## Table of formation energy and lattice parameter a for crystals of space group P3m1

This table gives the formation energy and lattice parameter a of 6 crystals of space group P3m1. The values are results of calculations with RPBE+D3 in GPAW 26.7.0. One column differs in kind. The mean atomic mass follows from the formula and is not a calculated result.

```
crystal  formation energy (eV/atom)   a (Å)  mean atomic mass (u)
SiPbP2                         0.02  3.7656                  74.3
GaInSb2                       -0.14  4.5017                 107.0
Al2PN                         -0.65  3.4790                  24.7
GePbP2                         0.07  3.8600                  85.4
SnPbP2                         0.03  4.0656                  97.0
SiSnC2                         0.41  3.3348                  42.7
```

- The lattice parameter a spans a range from 3.3348 Å for SiSnC2 to 4.5017 Å for GaInSb2.
- On the whole, the mean atomic mass is higher where the lattice parameter a is larger. This is a tendency, not a law.
- Not every pair follows this. Al2PN has a lattice parameter a of 3.4790 Å, and SiSnC2 one of 3.3348 Å. The mean atomic mass of Al2PN is lower, however, at 24.7 u compared with 42.7 u.
- A single element changes in the series SiPbP2 3.7656 Å, GePbP2 3.8600 Å, SnPbP2 4.0656 Å, each time to the one below it. The lattice parameter a goes up each time.